**Table of density, volume per atom and Young's modulus for crystals that contain boron**

The values in the table are computed ones: the density, volume per atom and Young's modulus of 12 crystals that contain boron, from LDA runs in the unnamed plane-wave code. The mean atomic mass in the table is not a result of the calculations but follows directly from the formula.

| crystal | structure | density (g/cm³) | volume per atom (Å³) | mean atomic mass (u) | Young's modulus (GPa) |
|---|---|---|---|---|---|
| B4PN3 | Cm | 3.393 | 7.1 | 14.53 | 616 |
| B2PN | Cm | 3.279 | 8.4 | 16.65 | 483 |
| VB | rock salt | 5.502 | 9.3 | 30.88 | 399 |
| B4P3N | Cm | 3.150 | 9.9 | 18.77 | 395 |
| Nb2VB3 | I4/mmm | 6.740 | 11.1 | 44.86 | 393 |
| Al3BN4 | P-43m | 3.403 | 9.0 | 18.47 | 376 |
| BN | R3m | 2.381 | 8.7 | 12.41 | 241 |
| BN | P-6m2 | 2.380 | 8.7 | 12.41 | 239 |
| Ga2BP3 | Cc | 4.111 | 16.4 | 40.53 | 187 |
| Al3BP4 | P-43m | 2.538 | 17.6 | 26.96 | 150 |
| Al3BAs4 | P-43m | 4.096 | 19.8 | 48.93 | 128 |
| B2PN | P-6m2 | 2.336 | 11.8 | 16.65 | 123 |

Most crystals with a higher Young's modulus show a smaller volume per atom, but this holds as a tendency rather than a rule. Compare B4P3N with BN (P-6m2). Although B4P3N has a higher Young's modulus (395 GPa versus 239 GPa), its volume per atom is larger (9.9 Å³ versus 8.7 Å³). Another exception appears when VB is compared with BN (R3m). Although VB has the higher Young's modulus of the two (399 GPa versus 241 GPa), its volume per atom of 9.3 Å³ is larger than the value of 8.7 Å³ found for BN (R3m). The Young's modulus spans the range from 123 GPa for B2PN (P-6m2) to 616 GPa for B4PN3.